The table holds 13 crystals that contain mercury. It lists their volume per atom and density. GPAW was used to compute these with PBEsol+D3(BJ). The mean atomic mass is a property of the formula. The calculations do not produce it.

```json
[
  {"crystal": "CdHgS2", "structure": "P-4m2", "mean atomic mass (u)": 94.3, "volume per atom (Å³)": 24.39, "density (g/cm³)": 6.418},
  {"crystal": "HgTe", "structure": "zinc blende", "mean atomic mass (u)": 164.1, "volume per atom (Å³)": 33.28, "density (g/cm³)": 8.188},
  {"crystal": "Cd2HgTe2Se", "structure": "I-4m2", "mean atomic mass (u)": 126.6, "volume per atom (Å³)": 30.92, "density (g/cm³)": 6.798},
  {"crystal": "ZnCdHgSe3", "structure": "P3m1", "mean atomic mass (u)": 102.5, "volume per atom (Å³)": 25.58, "density (g/cm³)": 6.658},
  {"crystal": "Zn3HgS4", "structure": "P3m1", "mean atomic mass (u)": 65.6, "volume per atom (Å³)": 20.05, "density (g/cm³)": 5.434},
  {"crystal": "HgF2", "structure": "fluorite", "mean atomic mass (u)": 79.5, "volume per atom (Å³)": 14.01, "density (g/cm³)": 9.425},
  {"crystal": "LaHg3", "structure": "Cu3Au type", "mean atomic mass (u)": 185.2, "volume per atom (Å³)": 24.42, "density (g/cm³)": 12.593},
  {"crystal": "Hg4TeSe3", "structure": "P3m1", "mean atomic mass (u)": 145.9, "volume per atom (Å³)": 29.42, "density (g/cm³)": 8.232},
  {"crystal": "HgCdTe2", "structure": "P-4m2", "mean atomic mass (u)": 142.1, "volume per atom (Å³)": 32.94, "density (g/cm³)": 7.160},
  {"crystal": "Hg4SeS3", "structure": "P-43m", "mean atomic mass (u)": 122.2, "volume per atom (Å³)": 25.68, "density (g/cm³)": 7.902},
  {"crystal": "BaHg3", "structure": "Cu3Au type", "mean atomic mass (u)": 184.8, "volume per atom (Å³)": 27.66, "density (g/cm³)": 11.092},
  {"crystal": "Zn3HgSe4", "structure": "P3m1", "mean atomic mass (u)": 89.1, "volume per atom (Å³)": 23.12, "density (g/cm³)": 6.399},
  {"crystal": "ZnHgS2", "structure": "P-4m2", "mean atomic mass (u)": 82.5, "volume per atom (Å³)": 21.57, "density (g/cm³)": 6.354}
]
```

The density mostly grows with the mean atomic mass. A few crystals may break this pattern. An exception: Cd2HgTe2Se has a mean atomic mass of 126.6 u, above the 79.5 u of HgF2. Its density, 6.798 g/cm³, is lower than the 9.425 g/cm³ of HgF2. The heavier atoms of Cd2HgTe2Se would raise its density. The larger volume per atom lowers it more. That volume is 30.92 Å³, compared with 14.01 Å³ for HgF2. Since density is mean atomic mass over volume per atom, Cd2HgTe2Se ends up less dense than HgF2. The highest density belongs to LaHg3, with 12.593 g/cm³. The lowest belongs to Zn3HgS4, with 5.434 g/cm³. Among the crystals here, 4 contain zinc. For these, the density averages 6.211 g/cm³. For all others it averages 8.645 g/cm³.